The table lists the band gap, mean nearest-neighbour distance and density of 17 crystals that contain lead, calculated with TPSS in VASP. Unlike the other columns, the mean atomic mass is obtained directly from the formula and not from the calculations.

<table>
<tr><th>crystal</th><th>structure</th><th>band gap (eV)</th><th>mean atomic mass (u)</th><th>mean nearest-neighbour distance (Å)</th><th>density (g/cm³)</th></tr>
<tr><td>IrPb</td><td>P6/mmm</td><td>0.0</td><td>199.7</td><td>2.82</td><td>15.33</td></tr>
<tr><td>Pb6O</td><td>P-31c</td><td>0.0</td><td>179.9</td><td>2.53</td><td>11.05</td></tr>
<tr><td>SrTa2PbO6</td><td>P4/mmm</td><td>0.0</td><td>75.3</td><td>2.19</td><td>9.33</td></tr>
<tr><td>GePb5C4</td><td>Imm2</td><td>0.0</td><td>115.7</td><td>2.39</td><td>8.82</td></tr>
<tr><td>NbPbO3</td><td>cubic perovskite</td><td>0.0</td><td>69.6</td><td>2.20</td><td>8.59</td></tr>
<tr><td>PbTiO3</td><td>cubic perovskite</td><td>1.6</td><td>60.6</td><td>2.13</td><td>8.23</td></tr>
<tr><td>ZrNbPb2O6</td><td>P4/mmm</td><td>0.0</td><td>69.5</td><td>2.22</td><td>8.20</td></tr>
<tr><td>ZrTiPb2O6</td><td>Fm-3m</td><td>2.4</td><td>64.9</td><td>2.16</td><td>8.08</td></tr>
<tr><td>Pb2TeSe</td><td>R-3m</td><td>0.6</td><td>155.2</td><td>3.16</td><td>8.04</td></tr>
<tr><td>BaSn2PbO6</td><td>Pmm2</td><td>1.1</td><td>67.8</td><td>2.19</td><td>7.96</td></tr>
<tr><td>ScNbPb2O6</td><td>Pmm2</td><td>2.4</td><td>64.8</td><td>2.06</td><td>7.73</td></tr>
<tr><td>LaAl2Pb2</td><td>P-3m1</td><td>0.0</td><td>121.5</td><td>2.96</td><td>7.07</td></tr>
<tr><td>CaPbTe2</td><td>P4/mmm</td><td>1.1</td><td>125.6</td><td>3.24</td><td>6.14</td></tr>
<tr><td>Si2Ge2PbC</td><td>Imm2</td><td>0.0</td><td>70.1</td><td>2.24</td><td>5.34</td></tr>
<tr><td>CsPbBr3</td><td>cubic perovskite</td><td>1.9</td><td>116.0</td><td>3.26</td><td>4.42</td></tr>
<tr><td>RbPbBr3</td><td>cubic perovskite</td><td>1.9</td><td>106.5</td><td>3.23</td><td>4.16</td></tr>
<tr><td>BaPbPBr</td><td>Pmm2</td><td>0.3</td><td>113.9</td><td>2.93</td><td>4.09</td></tr>
</table>

The mean nearest-neighbour distance ranges from 2.06 Å for ScNbPb2O6 to 3.26 Å for CsPbBr3. Where the mean nearest-neighbour distance is larger, the mean atomic mass is mostly higher too. Although CsPbBr3 has a larger mean nearest-neighbour distance than IrPb (3.26 Å and 2.82 Å), its mean atomic mass of 116.0 u is lower than the 199.7 u of IrPb.